## Calculated maximum zone-centre phonon frequency without LO shift, density, effective electron mass and minimum optical phonon frequency of crystals of space group P4/mmm

In what follows, 6 crystals of space group P4/mmm are compared by their maximum zone-centre phonon frequency without LO shift, density, effective electron mass and minimum optical phonon frequency, all calculated with PBEsol in the unnamed plane-wave code.

| crystal | max. phonon at Γ, no LO shift (cm⁻¹) | density (g/cm³) | electron mass (mₑ) | min. optical phonon at Γ (cm⁻¹) |
|---|---|---|---|---|
| Ti2SnPb3O9 | 770.61 | 8.651 | 0.7 | -173 |
| ScAlBi2O6 | 786.92 | 8.296 | 0.2 | -275 |
| ZrTi2Pb3O9 | 736.55 | 8.232 | 0.7 | -204 |
| BaCaSn2O6 | 788.70 | 6.293 | 0.2 | -129 |
| BaCaTi2O6 | 771.51 | 5.140 | 0.5 | -144 |
| Ca3MnO4 | 544.42 | 3.869 | 0.9 | -120 |

- Of the crystals listed, Ca3MnO4 has the highest minimum optical phonon frequency, -120 cm⁻¹, and ScAlBi2O6 the lowest, -275 cm⁻¹.
- As a rule, the minimum optical phonon frequency tends to be lower where the density is higher.
- For Ti2SnPb3O9, the density of 8.651 g/cm³ exceeds the 8.296 g/cm³ of ScAlBi2O6, yet its minimum optical phonon frequency is higher, -173 cm⁻¹ against -275 cm⁻¹, contrary to the trend.
- Similar in density (8.296 g/cm³ and 8.232 g/cm³), the crystals ScAlBi2O6 and ZrTi2Pb3O9 nonetheless differ markedly in minimum optical phonon frequency, at -275 cm⁻¹ and -204 cm⁻¹.

Negative values in the phonon table are the conventional way of listing imaginary frequencies. Where they occur, the structure is not stable in the form given. Whether every one of these crystals can be made is not something these calculations reveal, and some exist only on paper.